## Results for crystals that contain tellurium: mean nearest-neighbour distance and density

For 7 crystals that contain tellurium, the mean nearest-neighbour distance and density were calculated with Stillinger-Weber. The calculations were performed with LAMMPS, and the results are collected in the table. The mean atomic mass is not a calculated quantity. It follows directly from the chemical formula.

<table>
<tr><th>crystal</th><th>mean nearest-neighbour distance (Å)</th><th>mean atomic mass (u)</th><th>density (g/cm³)</th></tr>
<tr><td>Zn4CdTeSe4 (R3m)</td><td>2.4997</td><td>81.74</td><td>5.481</td></tr>
<tr><td>Zn5Te2Se3 (Imm2)</td><td>2.4951</td><td>81.90</td><td>5.434</td></tr>
<tr><td>ZnCd7TeSe3S4 (Pm)</td><td>2.5262</td><td>84.06</td><td>5.304</td></tr>
<tr><td>Cd6Te2Se3S (Cm)</td><td>2.6166</td><td>99.89</td><td>5.692</td></tr>
<tr><td>Zn4CdTe5 (I-4m2)</td><td>2.6625</td><td>101.19</td><td>5.707</td></tr>
<tr><td>ZnCdTe2 (Pmn2_1)</td><td>2.6837</td><td>108.25</td><td>5.792</td></tr>
<tr><td>Hg4Te2SeS (P1)</td><td>2.6285</td><td>146.07</td><td>8.108</td></tr>
</table>

With 2.6837 Å, ZnCdTe2 has the largest mean nearest-neighbour distance of all crystals in the table, whereas the mean nearest-neighbour distance of Zn5Te2Se3 is smallest, at 2.4951 Å. Where the mean atomic mass is higher, the mean nearest-neighbour distance is mostly larger too. One deviation from the trend is found when Zn5Te2Se3 is compared with Zn4CdTeSe4: with a higher mean atomic mass (81.90 u against 81.74 u), Zn5Te2Se3 nevertheless has a mean nearest-neighbour distance that is smaller (2.4951 Å against 2.4997 Å).